**On the bulk modulus, Poisson's ratio and lattice parameter a of crystals with the fluorite structure**

PBEsol calculations in the unnamed plane-wave code give the bulk modulus, Poisson's ratio and lattice parameter a shown below for 6 crystals with the fluorite structure. Unlike the other columns, the mean atomic mass follows from the formula alone.

| crystal | bulk modulus (GPa) | Poisson's ratio | a (Å) | mean atomic mass (u) |
|---|---|---|---|---|
| CoSi2 | 194 | 0.333 | 5.3123 | 38 |
| SnO2 | 208 | 0.364 | 5.0844 | 50 |
| CeO2 | 192 | 0.317 | 5.3980 | 57 |
| CoGe2 | 140 | 0.366 | 5.5891 | 68 |
| RhSn2 | 115 | 0.364 | 6.3197 | 113 |
| PdSn2 | 93 | 0.387 | 6.4438 | 115 |

The bulk modulus and the lattice parameter a order the crystals in exactly opposite ways. The highest bulk modulus belongs to SnO2 (208 GPa), the lowest to PdSn2 (93 GPa).